Values of distance to the site's neighbours and change in volume per atom calculated for point defects in crystals that contain selenium

For 13 point defects in crystals that contain selenium, the distance to the site's neighbours and change in volume per atom given below were calculated with MACE-MPA-0 in MACE.

| crystal | crystal structure | defect | mean distance to neighbours (Å) | change in volume (%) |
|---|---|---|---|---|
| CaSe | rock salt | As-doped, cell of 32 atoms | 2.9306 | 1.6 |
| Mg6Te5Se | P3m1 | 5% Bi | 2.7946 | 0.8 |
| Zn2SeS | P3m1 | 8.33% Sb | 2.5645 | 0.9 |
| Cu2ZnSnSe4 | I-4 | As-doped, cell of 32 atoms | 2.6740 | 3.4 |
| MgZnSe2 | P3m1 | Ga-doped, cell of 36 atoms | 2.5086 | -0.4 |
| Tl3AsSe3 | R3m | S-doped, cell of 28 atoms | 2.2677 | -0.5 |
| TlNi2Se2 | I4/mmm | Br-doped, cell of 25 atoms | 3.1990 | 7.2 |
| MgPbSeS | P-6m2 | 12.5% Al, +1.6% biaxial strain in the (0001) plane | 2.6759 | 0.3 |
| Zn3CdSe2S2 | P3m1 | 8.33% Al | 2.3355 | 0.3 |
| BaSc2Se4O12 | P-1 | Fe-doped, cell of 38 atoms | 1.8442 | -0.9 |
| BeSe | zinc blende | Sb-doped, cell of 54 atoms | 2.3921 | 0.9 |
| MgPb2SeS2 | Immm | Sb-doped, cell of 30 atoms | 2.8628 | 1.9 |
| Zn3Be2Te3Se2 | R3m | Sb-doped, cell of 30 atoms | 2.5985 | -0.4 |

Ordered by change in volume per atom, the crystals fall roughly into the same order of distance to the site's neighbours. Zn2SeS with 8.33% Sb is an exception: its change in volume per atom is larger than that of MgPbSeS with 12.5% Al (0.9 % against 0.3 %), yet its distance to the site's neighbours is smaller (2.5645 Å against 2.6759 Å). Among these crystals, the change in volume per atom is largest for Br-doped TlNi2Se2 (7.2 %) and smallest for Fe-doped BaSc2Se4O12 (-0.9 %).